For this comparison I took 18 films with (11-20) faces that contain oxygen and calculated their electron affinity and band gap with LDA, using CP2K. Before these calculations, I had relaxed the crystal structures with PBEsol.

```
crystal           crystal structure    film  electron affinity (eV)  band gap (eV)
InCuO2(11-20)              P6_3/mmc   5.0 Å                    4.74            0.3
GaInCu2O4(11-20)              P-3m1   6.3 Å                    4.83            0.5
MgPbO3(11-20)                   R3c   8.1 Å                    6.48            0.7
ZnCdO2(11-20)                  P3m1   6.8 Å                    5.33            0.9
Mg3ZnO4(11-20)                 R-3m   7.5 Å                    3.72            1.2
AlAgO2(11-20)                  R-3m   4.3 Å                    4.11            1.4
AlInO3(11-20)                   R3c   7.7 Å                    5.25            1.7
MgZn3O4(11-20)                  R3m   4.8 Å                    4.28            1.8
ScZnInO4(11-20)                 R3m   8.5 Å                    3.90            1.8
Sc2SeSO(11-20)               P6_3mc   3.6 Å                    4.22            1.8
ZnGeO3(11-20)                   R-3   7.5 Å                    5.65            1.9
MgZnO2(11-20)                  P3m1   6.5 Å                    3.94            2.1
PbSbAsO6(11-20)                P312  10.3 Å                    5.08            2.3
MgO(11-20)                 wurtzite   6.6 Å                    3.00            2.8
YScO3(11-20)                    R3c   8.3 Å                    2.75            3.5
Y2ScAlO6(11-20)                 R-3   8.2 Å                    2.84            3.6
ScAlO3(11-20)                   R3c  10.1 Å                    3.18            3.8
YAlO3(11-20)                   R-3c  10.5 Å                    2.88            4.0
```

As a rule of thumb, the band gap and the electron affinity pull in opposite directions here: where the band gap is larger, the electron affinity tends to be smaller. The tendency does not hold for PbSbAsO6(11-20) compared with Mg3ZnO4(11-20). Although the band gap of PbSbAsO6(11-20) is larger (2.3 eV against 1.2 eV), its electron affinity, 5.08 eV, is larger than the 3.72 eV of Mg3ZnO4(11-20).